A table of outward shift of the neighbours and maximum shift of a host atom for selenium vacancies in crystals that contain sulfur

What the table holds is the outward shift of the neighbours and maximum shift of a host atom of 11 selenium vacancies in crystals that contain sulfur, and every value comes from a Stillinger-Weber calculation run in LAMMPS.

```
crystal	crystal structure	defect	mean outward shift of neighbours (Å)	max. shift of a host atom (Å)
Cd3TeSeS	P3m1	Se vacancy, cell of 23 atoms	-0.43	1.451
Hg6Te3Se2S	P3m1	Se vacancy (site 1 of 2), cell of 35 atoms	-0.39	1.806
Zn3Cd3Se5S	P3m1	Se vacancy (site 4 of 5), cell of 35 atoms	-0.10	0.118
ZnHg2SeS2	P3m1	Se vacancy, cell of 23 atoms	-0.08	0.139
Zn4SeS3	P3m1	Se vacancy, cell of 31 atoms	-0.06	0.083
CdHgSeS	R3m	Se vacancy, cell of 27 atoms	-0.06	0.090
Zn2SeS	P3m1	Se vacancy (site 2 of 3), cell of 35 atoms	-0.05	0.076
Zn3SeS2	R3m	Se vacancy, cell of 23 atoms	-0.05	0.073
Cd3SeS2	Cm	Se vacancy (site 2 of 2), cell of 35 atoms	-0.04	0.068
Cd2SeS	P3m1	Se vacancy (site 3 of 3), cell of 35 atoms	-0.04	0.056
ZnCd5Se5S	Pm	Se vacancy (site 4 of 5), cell of 23 atoms	-0.03	0.044
```

If we look down the outward shift of the neighbours column, the Se vacancy in ZnCd5Se5S has the largest outward shift of the neighbours, -0.03 Å, while the Se vacancy in Cd3TeSeS has the smallest outward shift of the neighbours, -0.43 Å. There's a trend here: go to a larger outward shift of the neighbours and the maximum shift of a host atom tends to be smaller.

Not every pair fits. With -0.39 Å, the Se vacancy in Hg6Te3Se2S has a larger outward shift of the neighbours than the Se vacancy in Cd3TeSeS (-0.43 Å), and still its maximum shift of a host atom of 1.806 Å is larger than that of the Se vacancy in Cd3TeSeS, 1.451 Å. If we take just the 6 crystals that contain zinc, their outward shift of the neighbours averages -0.06 Å, against -0.19 Å for the other crystals.